# Notes on crystals of space group Cm: minimum direct gap and formation energy

The table below covers 15 crystals of space group Cm. Its columns give the minimum direct gap and formation energy. None of these values was measured. They come from PBE calculations in VASP 6.6.1.

| crystal | minimum direct gap (eV) | formation energy (eV/atom) |
|---|---|---|
| Al2Ga3SbN6 | 0.62 | −0.449 |
| Al6PN5 | 0.66 | −1.098 |
| CuAu2TeS3I | 0.72 | −0.005 |
| Y3ScO6 | 4.05 | −3.504 |
| Zn3BeO4 | 1.37 | −1.676 |
| Ba3SrBr4O2 | 3.41 | −2.470 |
| Ba4Zn2Bi2AsP | 0.40 | −0.822 |
| Zn3HgTe2SeS | 0.34 | −0.450 |
| Ti4SN4O | 2.01 | −1.549 |
| YGaIn2N4 | 0.57 | −0.374 |
| SbAs3Te5Se | 0.27 | −0.038 |
| AlGa2SbAs2 | 0.31 | −0.299 |
| Ge2Sn2Te3S | 0.50 | −0.209 |
| MgZnAl4O8 | 3.27 | −2.661 |
| Al2SiGeO7 | 3.47 | −2.535 |

Compare the formation energy with the minimum direct gap. On the whole, a higher formation energy comes with a smaller minimum direct gap. CuAu2TeS3I and Zn3HgTe2SeS break the pattern. CuAu2TeS3I has the higher formation energy, at −0.005 eV/atom against −0.450 eV/atom. Its minimum direct gap, 0.72 eV, is larger than the 0.34 eV of Zn3HgTe2SeS.